## Table of volume per atom, density and elastic constant C11 for crystals of four elements

Calculations with MACE-MPA-0 in MACE 0.3.16 give the volume per atom, density and elastic constant C11 for each of the 8 crystals of four elements in the table.

```
crystal,volume per atom (Å³),density (g/cm³),C11 (GPa)
SnSbPS6 (R3),22.222,3.851,83.1
Ti4Al2PC (P-3m1),15.003,3.990,192.5
Mg2AlInO5 (P6_3/mmc),11.715,4.259,217.6
Zn3CdTe2Se2 (P-4m2),28.268,5.299,76.7
BeCdPb2As4 (I-42m),26.830,6.464,72.7
PaBa2NdO6 (Fm-3m),18.447,6.715,213.9
Sr2HgOsO6 (Fm-3m),14.915,7.371,180.0
Sc2Hf2InN5 (R-3m),13.524,7.757,335.7
```

The highest elastic constant C11 belongs to Sc2Hf2InN5, at 335.7 GPa. The lowest elastic constant C11 belongs to BeCdPb2As4, at 72.7 GPa. Crystals with a larger volume per atom tend to have a lower elastic constant C11, though not without exception. Not every pair follows the tendency. PaBa2NdO6 has the larger volume per atom (18.447 Å³, compared with 14.915 Å³ for Sr2HgOsO6), yet its elastic constant C11 is higher (213.9 GPa, compared with 180.0 GPa).